Calculated band gap, volume per atom and density of crystals that contain gallium

For 10 crystals that contain gallium, we calculated the band gap, volume per atom and density with r2SCAN in the unnamed code, and the results are collected in the table below.

```
crystal   structure  band gap (eV)  volume per atom (Å³)  density (g/cm³)
GaAl3N4          Pm            4.1                 10.65            4.029
GaS        P6_3/mmc            2.1                 22.55            3.748
AlGa2P3        P3m1            1.9                 20.36            3.526
Ga3InP4       P-4m2            1.7                 21.55            4.314
Ga5CuSe8      P-42m            0.8                 23.96            5.168
Ga3Sb        I4/mmm            0.0                 21.47            6.399
GaSi          Fd-3m            0.0                 17.19            4.724
GaGe2        P6/mmm            0.0                 21.72            5.480
ZnGaAs2       I-42d            0.0                 22.45            5.270
GaSi2        I4/mmm            0.0                 17.35            4.016
```

Although their densities are almost equal, 4.029 g/cm³ for GaAl3N4 and 4.016 g/cm³ for GaSi2, the band gaps differ markedly: 4.1 eV against 0.0 eV. Crystals with a higher density tend to have a smaller band gap. One departure from this trend involves Ga5CuSe8 and GaSi2: although the density of Ga5CuSe8 is higher (5.168 g/cm³ versus 4.016 g/cm³), its band gap, 0.8 eV, is larger than that of GaSi2, 0.0 eV. In GaAl3N4 and AlGa2P3 we find one more exception: GaAl3N4 has the higher density (4.029 g/cm³ vs. 3.526 g/cm³), while its band gap is larger (4.1 eV vs. 1.9 eV).